## Crystals of two elements: mean nearest-neighbour distance and static permittivity

Below are the mean nearest-neighbour distance and static permittivity of 15 crystals of two elements. The values come from PBE+D3(BJ) calculations done in VASP, not from measurement. The column with the mean atomic mass needs no calculation, since the formula fixes it.

```
crystal,mean nearest-neighbour distance (Å),mean atomic mass (u),static relative permittivity
MgCl2 (fluorite),2.721,31.7,23.6
SnI2 (CdI2 type),3.187,124.2,22.1
MoSe2 (P6_3/mmc),2.528,84.6,14.8
WSe2 (R3m),2.536,113.9,13.4
HgO (P3_221),2.071,108.3,12.2
BiBr3 (P-31m),2.887,112.2,12.1
LiBr (rock salt),2.690,43.4,12.0
CdI2 (R-3m),3.001,122.1,10.3
SeO3 (C2/m),1.841,31.7,9.2
NaH (rock salt),2.359,12.0,8.6
BaCl2 (CdI2 type),3.088,69.4,6.4
MgBr2 (CdI2 type),2.670,61.4,6.2
AuCl (I4_1/amd),2.314,116.2,6.0
CsCl (rock salt),3.487,84.2,5.8
ZnCl2 (Pna2_1),2.284,45.4,5.6
```

We see no clear connection between the mean atomic mass and the static permittivity among these crystals. At the top of the range in static permittivity sits MgCl2 with 23.6, and at the bottom ZnCl2 with 5.6. With 84.6 u and 84.2 u, MoSe2 and CsCl are nearly equal in mean atomic mass, yet the static permittivity is 14.8 for MoSe2 and 5.8 for CsCl.